## The maximum zone-centre phonon frequency without LO shift and static permittivity of crystals of three elements, as calculated

All values in the table come from PBEsol calculations in VASP, and they cover the maximum zone-centre phonon frequency without LO shift and static permittivity of 10 crystals of three elements.

```
crystal             max. phonon at Γ, no LO shift (cm⁻¹)  static relative permittivity
K2BrCl (C2/m)                                      149.6                           5.4
LiCuI2 (Pmn2_1)                                    322.3                           6.0
KAsF6 (R-3)                                        664.5                           6.2
Mg5Te4Se (I-4)                                     279.3                           7.9
Al4GaAs5 (Imm2)                                    361.3                          12.3
TiSeS (I2_12_12_1)                                 419.8                          12.4
Al2CO (P-6m2)                                      754.5                          14.9
TiSi5N8 (F-43m)                                    983.0                          15.2
MgSiN2 (R-3m)                                      765.0                          15.3
IrSbS (Pca2_1)                                     362.2                          21.4
```

Broadly speaking, a crystal with a higher static permittivity also has a higher maximum zone-centre phonon frequency without LO shift, but the pattern is not strict. IrSbS doesn't follow this. Its static permittivity is higher than that of Al2CO (21.4 against 14.9), yet its maximum zone-centre phonon frequency without LO shift, 362.2 cm⁻¹, is lower than the 754.5 cm⁻¹ of Al2CO. IrSbS has the highest static permittivity in the table, at 21.4, and K2BrCl the lowest, at 5.4.